# Calculated transverse speed of sound and Poisson's ratio for crystals that contain oxygen

The table below lists the transverse speed of sound and Poisson's ratio of 8 crystals that contain oxygen, calculated with rSCAN in VASP 6.6.1.

```json
[
  {"crystal": "CdO", "structure": "rock salt", "transverse speed of sound (km/s)": 2.573, "Poisson's ratio": 0.3398},
  {"crystal": "SnO2", "structure": "rutile", "transverse speed of sound (km/s)": 3.802, "Poisson's ratio": 0.2993},
  {"crystal": "MgCdO2", "structure": "P4/mmm", "transverse speed of sound (km/s)": 3.555, "Poisson's ratio": 0.2910},
  {"crystal": "BaO", "structure": "rock salt", "transverse speed of sound (km/s)": 2.500, "Poisson's ratio": 0.2897},
  {"crystal": "HfPbO3", "structure": "cubic perovskite", "transverse speed of sound (km/s)": 3.070, "Poisson's ratio": 0.2763},
  {"crystal": "GeO2", "structure": "rutile", "transverse speed of sound (km/s)": 4.910, "Poisson's ratio": 0.2643},
  {"crystal": "CaO", "structure": "rock salt", "transverse speed of sound (km/s)": 4.930, "Poisson's ratio": 0.2190},
  {"crystal": "MgO", "structure": "rock salt", "transverse speed of sound (km/s)": 6.196, "Poisson's ratio": 0.1810}
]
```

Where a crystal has a higher transverse speed of sound than another, its Poisson's ratio is in most cases lower. Exceptions exist, such as SnO2 compared with BaO. The transverse speed of sound of SnO2 (3.802 km/s) is higher than that of BaO (2.500 km/s), but its Poisson's ratio (0.2993) is higher than 0.2897. The highest transverse speed of sound in the table is found for MgO (6.196 km/s), and the lowest transverse speed of sound for BaO (2.500 km/s).